**Density of states near the Fermi level and substitution energy across point defects in crystals that contain silicon**

The table below lists the density of states near the Fermi level and substitution energy of 8 point defects in crystals that contain silicon, all calculated with PBEsol in VASP.

```
crystal	crystal structure	defect	DOS within 0.4 eV of the Fermi level (states/eV per atom)	substitution energy (eV)
Si5GeSnC5	P3m1	In-doped, cell of 36 atoms	0.097	1.283
WSi2	Immm	In-doped, −0.5% biaxial strain in the (100) plane, cell of 27 atoms	0.168	2.702
Si3Ge2C	P3m1	Ga-doped, cell of 24 atoms	0.168	0.419
Li2Si	R-3m	Cd-doped, cell of 24 atoms	0.195	0.262
SiSn	P3m1	Bi-doped, cell of 24 atoms	0.234	0.591
Ni3PdSi4	Pm	Fe-doped, cell of 32 atoms	0.295	0.061
ZrPtSi2	Pmn2_1	Zn-doped, cell of 32 atoms	0.348	2.083
ThCr2Si2	I4/mmm	Zr-doped, cell of 25 atoms	0.811	0.474
```

The highest substitution energy in the table belongs to In-doped WSi2 (2.702 eV), and the lowest to Fe-doped Ni3PdSi4 (0.061 eV). In this table there is no clear relation between substitution energy and density of states near the Fermi level.

The energies listed are for neutral defects, referenced to the pure elements for the atoms added or removed.